## Outward shift of the neighbours, maximum shift of a host atom and defect formation energy for a set of iron vacancies

For 10 iron vacancies, outward shift of the neighbours, maximum shift of a host atom and defect formation energy were computed at the PBEsol level using VASP 6.6.1 and are summarized in the table.

```
crystal,crystal structure,defect,mean outward shift of neighbours (Å),max. shift of a host atom (Å),defect formation energy (eV)
Fe2Ni3Pt3,P-4m2,"Fe vacancy (next to 8 Ni and 4 Pt), −2% biaxial strain in the (001) plane, cell of 31 atoms",-0.01,0.0,1.6
NbFeO4,P2/c,"Fe vacancy, cell of 23 atoms",0.19,0.2,3.8
FeCo,P4/mmm,"Fe vacancy, −3.6% biaxial strain in the (001) plane, cell of 31 atoms",-0.03,0.0,1.6
ZrFe2,cubic Laves,"Fe vacancy, cell of 23 atoms",-0.01,0.0,2.8
CaFe2As2,I4/mmm,"Fe vacancy, cell of 24 atoms",-0.16,0.2,0.4
FePd,R-3m,"Fe vacancy, cell of 31 atoms",0.00,0.1,1.5
Fe,bcc,"Fe vacancy, cell of 31 atoms",-0.06,0.1,2.5
BaAl9Fe2,P6/mmm,"Fe vacancy, cell of 23 atoms",0.01,0.1,1.6
SrFe2As2,I4/mmm,"Fe vacancy, cell of 24 atoms",-0.17,0.2,0.5
NaFeAs,P4/nmm,"Fe vacancy, cell of 23 atoms",-0.09,0.1,0.8
```

The data show a general trend of defect formation energy rising with outward shift of the neighbours. For the Fe vacancy in FePd and the Fe vacancy in Fe the trend does not hold: the Fe vacancy in FePd has the larger outward shift of the neighbours (0.00 Å, -0.06 Å for the Fe vacancy in Fe), and its defect formation energy of 1.5 eV is lower than the 2.5 eV of the Fe vacancy in Fe. All defects are neutral, and their energies refer to exchange of atoms with the pure elements.